## Table of formation energies for crystals of space group R3m that contain carbon

We calculated the formation energies of 12 crystals of space group R3m that contain carbon with PBEsol. The calculations were run in Quantum ESPRESSO, and the results are collected in the table below. The mean atomic mass needs no calculation of this kind, since it is fixed by the formula of each crystal.

| crystal | formation energy (eV/atom) | mean atomic mass (u) |
|---|---|---|
| Hf4TiCN4 | −1.765 | 83 |
| Zr3VC2N2 | −1.258 | 47 |
| Zr3Ta4C7 | −0.815 | 77 |
| Zr3HfWC5 | −0.762 | 70 |
| Hf3VWC5 | −0.688 | 83 |
| Sc2Hf3BC4 | −0.632 | 68 |
| Ta2Nb3V2C7 | −0.589 | 59 |
| TaC | −0.036 | 96 |
| Si6PbC7 | 0.104 | 33 |
| W2Si3C5 | 0.117 | 51 |
| Si11GeC2 | 0.257 | 29 |
| SiPb2C | 1.100 | 114 |

The formation energy does not follow the mean atomic mass in any clear way across the crystals listed. Among these crystals the formation energy is highest for SiPb2C and lowest for Hf4TiCN4, with values of 1.100 eV/atom and −1.765 eV/atom. The 4 crystals that contain silicon have a mean formation energy of 0.395 eV/atom. For the others the mean is −0.818 eV/atom.